Table of surface energy and mean nearest-neighbour distance for films that contain palladium

Here I have collected surface energy and mean nearest-neighbour distance for 9 films that contain palladium. All values were calculated with MEAM, using LAMMPS.

\begin{tabular}{lrrrr}
\hline
crystal & crystal structure & film & surface energy (J/m²) & mean nearest-neighbour distance (Å) \\
\hline
Ni5Pd(100) & C2/m & 7.5 Å & 1.89 & 2.458 \\
Cu2Pd5(100) & C2/m & 10.9 Å & 1.34 & 2.519 \\
Ni3Pd(100) & Pmmn & 4.2 Å & 1.48 & 2.497 \\
Ni3Pd2(001) & Immm & 13.5 Å & 1.82 & 2.526 \\
FePd3(111) & Cu3Au type & 4.4 Å & 1.77 & 2.668 \\
Ni2Pd(010) & Immm & 3.5 Å & 1.81 & 2.489 \\
CoPd(100) & C2/m & 4.4 Å & 1.82 & 2.517 \\
Co3Pd(110) & Pmmm & 6.2 Å & 1.99 & 2.476 \\
Co5Pd(110) & P4/mmm & 7.2 Å & 2.18 & 2.415 \\
\hline
\end{tabular}

- On the whole, the mean nearest-neighbour distance falls as the surface energy rises: where the surface energy is higher, the mean nearest-neighbour distance is mostly smaller.
- Ni3Pd2(001) and Ni3Pd(100) go against this tendency. Ni3Pd2(001) has the higher surface energy (1.82 J/m² against 1.48 J/m²), yet its mean nearest-neighbour distance is larger (2.526 Å against 2.497 Å).
- Averaged over the 3 crystals that contain cobalt, the surface energy is 2.00 J/m². For the rest it is 1.69 J/m².
- The surface energy is highest for Co5Pd(110), with 2.18 J/m², and lowest for Cu2Pd5(100), with 1.34 J/m².